# Surface energy and work function of films that contain yttrium

The table covers 9 films that contain yttrium. Its columns give the surface energy and work function, as calculated with PBE in VASP.

```
crystal         crystal structure    film  surface energy (J/m²)  work function (eV)
YAl2N3(10-10)               P-3m1   5.4 Å                   2.59                4.32
YCoC2(010)                   Amm2   6.8 Å                   2.33                4.08
LaY4N5(11-20)                R-3m   5.3 Å                   2.23                2.76
YScIn2N4(010)                C2/m   5.0 Å                   2.00                3.80
YSc2In2N5(100)               C2/m  19.0 Å                   2.00                4.99
YNi(010)                     Pnma  10.3 Å                   1.27                3.31
YGa2(11-20)                P6/mmm   4.2 Å                   1.17                4.06
Y2C(11-20)                   R-3m   3.6 Å                   1.09                2.64
YO(001)                 rock salt  12.1 Å                   0.80                2.62
```

The work function ranges from 2.62 eV for YO(001) to 4.99 eV for YSc2In2N5(100). The surface energy and the work function tend to rise together. A higher surface energy usually goes with a larger work function.

LaY4N5(11-20) goes against this tendency when set beside YGa2(11-20). Its surface energy is higher (2.23 J/m² against 1.17 J/m²). Its work function is smaller (2.76 eV against 4.06 eV). YCoC2(010) and YSc2In2N5(100) likewise depart from the pattern. Although YCoC2(010) has a higher surface energy (2.33 J/m² versus 2.00 J/m²), its work function is smaller (4.08 eV versus 4.99 eV).